Using VASP 6.6.1 and the r2SCAN method, we computed the Fermi velocity, density and lattice parameter c for 10 crystals of space group P4mm that contain ruthenium, and the table gathers them in one place.

```json
[
  {"crystal": "AlRhRuW", "mean Fermi velocity (×10⁵ m/s)": 5.352, "density (g/cm³)": 12.31, "c (Å)": 6.8039},
  {"crystal": "TiTaCuRu", "mean Fermi velocity (×10⁵ m/s)": 2.744, "density (g/cm³)": 11.02, "c (Å)": 6.3148},
  {"crystal": "NbAlNiRu", "mean Fermi velocity (×10⁵ m/s)": 3.404, "density (g/cm³)": 8.34, "c (Å)": 6.2471},
  {"crystal": "TiTaCoRu", "mean Fermi velocity (×10⁵ m/s)": 3.531, "density (g/cm³)": 11.06, "c (Å)": 6.1710},
  {"crystal": "TiPtRuW", "mean Fermi velocity (×10⁵ m/s)": 3.594, "density (g/cm³)": 14.30, "c (Å)": 5.9670},
  {"crystal": "Ta2CuRu", "mean Fermi velocity (×10⁵ m/s)": 4.240, "density (g/cm³)": 14.22, "c (Å)": 5.9615},
  {"crystal": "NbAlCoRu", "mean Fermi velocity (×10⁵ m/s)": 3.052, "density (g/cm³)": 8.42, "c (Å)": 5.8315},
  {"crystal": "AlCoCuRu", "mean Fermi velocity (×10⁵ m/s)": 3.249, "density (g/cm³)": 8.48, "c (Å)": 5.7751},
  {"crystal": "TaCuRhRu", "mean Fermi velocity (×10⁵ m/s)": 4.122, "density (g/cm³)": 13.08, "c (Å)": 5.7096},
  {"crystal": "CuRuMo2", "mean Fermi velocity (×10⁵ m/s)": 2.683, "density (g/cm³)": 10.39, "c (Å)": 5.6162}
]
```

Of all the crystals in the table, AlRhRuW has the highest Fermi velocity, at 5.352 ×10⁵ m/s, and CuRuMo2 has the lowest, at 2.683 ×10⁵ m/s. There is a general tendency in the table for a higher density to go along with a higher Fermi velocity. One exception is TiTaCuRu. Its density of 11.02 g/cm³ is higher than the 8.34 g/cm³ of NbAlNiRu, but its Fermi velocity, at 2.744 ×10⁵ m/s, is lower than that of NbAlNiRu, at 3.404 ×10⁵ m/s. Another case of this kind involves TiPtRuW and AlRhRuW. With a higher density of 14.30 g/cm³ against 12.31 g/cm³ for AlRhRuW, TiPtRuW might be expected to follow the tendency, yet its Fermi velocity of 3.594 ×10⁵ m/s is lower than the 5.352 ×10⁵ m/s found for AlRhRuW.